The formation energy and lattice parameter c of crystals of space group Amm2 that contain mercury

For 6 crystals of space group Amm2 that contain mercury, the formation energy and lattice parameter c were calculated with PBEsol using Quantum ESPRESSO 7.5, and the results are collected in the following table.

```json
[
  {"crystal": "Hg8Te6SeS", "formation energy (eV/atom)": -0.1284, "c (Å)": 12.748},
  {"crystal": "Hg4Te2SeS", "formation energy (eV/atom)": -0.1286, "c (Å)": 12.521},
  {"crystal": "ZnHg3TeSe2S", "formation energy (eV/atom)": -0.2260, "c (Å)": 12.179},
  {"crystal": "Cd2Hg2TeSeS2", "formation energy (eV/atom)": -0.3270, "c (Å)": 12.144},
  {"crystal": "Sr3Ca3ZnAu2Hg", "formation energy (eV/atom)": -0.4752, "c (Å)": 11.727},
  {"crystal": "Sr3Ca3Au2Hg2", "formation energy (eV/atom)": -0.5662, "c (Å)": 11.948}
]
```

In general, the formation energy is higher where the lattice parameter c is larger, with some exceptions. Not every pair follows this rule. With 11.948 Å against 11.727 Å, Sr3Ca3Au2Hg2 has a larger lattice parameter c than Sr3Ca3ZnAu2Hg, but its formation energy is lower: −0.5662 eV/atom compared with −0.4752 eV/atom. Among the crystals in the table, Hg8Te6SeS has the highest formation energy, at −0.1284 eV/atom, and Sr3Ca3Au2Hg2 the lowest, at −0.5662 eV/atom.